### Computed mean nearest-neighbour distance, bulk modulus, Young's modulus and Fermi velocity for crystals of the Cu3Au type

This table contains the mean nearest-neighbour distance, bulk modulus, Young's modulus and Fermi velocity of 11 crystals of the Cu3Au type. All values were obtained from calculations with PBEsol in VASP.

| crystal | mean nearest-neighbour distance (Å) | bulk modulus (GPa) | Young's modulus (GPa) | mean Fermi velocity (×10⁵ m/s) |
|---|---|---|---|---|
| NiAg3 | 2.77 | 137.42 | 103 | 4.9 |
| AlNi3 | 2.49 | 202.52 | 244 | 2.4 |
| HgPd3 | 2.81 | 175.07 | 114 | 3.5 |
| Zr3Ga | 3.04 | 109.13 | 145 | 3.7 |
| VZn3 | 2.66 | 134.74 | 190 | 3.7 |
| TaPd3 | 2.77 | 233.96 | 163 | 2.1 |
| MgZr3 | 3.13 | 85.31 | 114 | 2.6 |
| ZrRh3 | 2.76 | 239.31 | 318 | 4.4 |
| NaHg3 | 3.20 | 30.26 | 24 | 9.8 |
| Ti3Al | 2.83 | 120.24 | 179 | 2.4 |
| Li3Au | 2.77 | 36.57 | 44 | 7.1 |

The highest bulk modulus in the table belongs to ZrRh3, at 239.31 GPa, while the lowest is that of NaHg3, at 30.26 GPa. A tendency can be observed for the Young's modulus to be higher in crystals whose bulk modulus is higher, though not without exceptions. NiAg3 departs from this tendency: its bulk modulus is higher than that of Zr3Ga (137.42 GPa against 109.13 GPa), yet its Young's modulus is lower (103 GPa against 145 GPa).